### Summary: Fermi velocity and density of states near the Fermi level of crystals of three elements

I calculated the Fermi velocity and density of states near the Fermi level of 9 crystals of three elements with r2SCAN, using GPAW, and the values are collected below. The calculations start from structures previously relaxed with PBEsol. The mean atomic mass requires no calculation beyond the formula itself.

<table>
<tr><th>crystal</th><th>structure</th><th>mean atomic mass (u)</th><th>mean Fermi velocity (×10⁵ m/s)</th><th>DOS within 0.2 eV of the Fermi level (states/eV per atom)</th></tr>
<tr><td>SiGeP2</td><td>Cm</td><td>40.67</td><td>13.72</td><td>0.18</td></tr>
<tr><td>BSbP2</td><td>P-4m2</td><td>48.63</td><td>8.14</td><td>0.30</td></tr>
<tr><td>Ag2TeSe</td><td>R-3m</td><td>105.58</td><td>8.12</td><td>0.45</td></tr>
<tr><td>In2AsP</td><td>R-3m</td><td>83.88</td><td>6.95</td><td>0.50</td></tr>
<tr><td>TiVSi2</td><td>Immm</td><td>38.74</td><td>4.59</td><td>0.56</td></tr>
<tr><td>TiAlRu2</td><td>P4/mmm</td><td>69.25</td><td>4.05</td><td>0.58</td></tr>
<tr><td>TiNbN2</td><td>P-6m2</td><td>42.20</td><td>2.43</td><td>0.59</td></tr>
<tr><td>TaNbMo2</td><td>Cmm2</td><td>116.44</td><td>6.21</td><td>0.63</td></tr>
<tr><td>V2PSe</td><td>P-6m2</td><td>52.96</td><td>3.09</td><td>0.64</td></tr>
</table>

The highest Fermi velocity I found is that of SiGeP2 (13.72 ×10⁵ m/s). The lowest Fermi velocity is that of TiNbN2 (2.43 ×10⁵ m/s). Broadly, the density of states near the Fermi level falls as the Fermi velocity rises across the table, though not in every case.

One exception is TaNbMo2: its Fermi velocity is higher than that of TiAlRu2 (6.21 ×10⁵ m/s against 4.05 ×10⁵ m/s), yet its density of states near the Fermi level is higher (0.63 states/eV per atom against 0.58 states/eV per atom). For the 3 crystals that contain titanium, the Fermi velocity averages 3.69 ×10⁵ m/s, while the others average 7.71 ×10⁵ m/s.